## Table of density of states near the Fermi level and Fermi velocity for a set of crystals that contain nitrogen

Using FLEUR with WC, we computed the density of states near the Fermi level and Fermi velocity for a set of 13 crystals that contain nitrogen, listed in the table that follows. All calculations start from structures relaxed earlier with r2SCAN. Mean atomic masses are included for reference. They come from the formulas, not from the calculations.

```
crystal           DOS within 0.2 eV of the Fermi level (states/eV per atom)  mean atomic mass (u)  mean Fermi velocity (×10⁵ m/s)
YZrN2 (R-3m)                                                           0.24                 52.04                           8.182
VN (rock salt)                                                         0.83                 32.47                           4.366
Ba2N (R-3m)                                                            0.65                 96.22                           2.782
TiVCN (R3m)                                                            0.43                 31.21                           4.227
Ca2N (R-3m)                                                            0.30                 31.39                           4.610
VN (NiAs type)                                                         0.52                 32.47                           2.627
ZrNbN2 (P4/mmm)                                                        0.45                 53.04                           8.290
ZrCuN2 (P3m1)                                                          0.95                 45.70                           2.383
TiN (rock salt)                                                        0.42                 30.94                           7.120
VN (zinc blende)                                                       1.08                 32.47                           2.356
HfMoN2 (P-6m2)                                                         0.43                 75.61                           4.751
LaHfN2 (R-3m)                                                          0.28                 86.35                           6.904
NbCrN2 (P-6m2)                                                         0.68                 43.23                           2.258
```

As a rule, though not without exceptions, a crystal with a higher density of states near the Fermi level in this table has a lower Fermi velocity. Not every crystal fits, though. ZrNbN2 has a density of states near the Fermi level of 0.45 states/eV per atom against 0.30 states/eV per atom for Ca2N, but its Fermi velocity, at 8.290 ×10⁵ m/s, is higher than the 4.610 ×10⁵ m/s of Ca2N. The same happens with VN (rock salt) and VN (NiAs type). Although VN (rock salt) has the higher density of states near the Fermi level of the two (0.83 states/eV per atom versus 0.52 states/eV per atom), its Fermi velocity is higher, with 4.366 ×10⁵ m/s for VN (rock salt) against 2.627 ×10⁵ m/s for VN (NiAs type). Of all the crystals, 3 contain zirconium. Their mean Fermi velocity is 6.285 ×10⁵ m/s, against 4.200 ×10⁵ m/s for the remaining ones.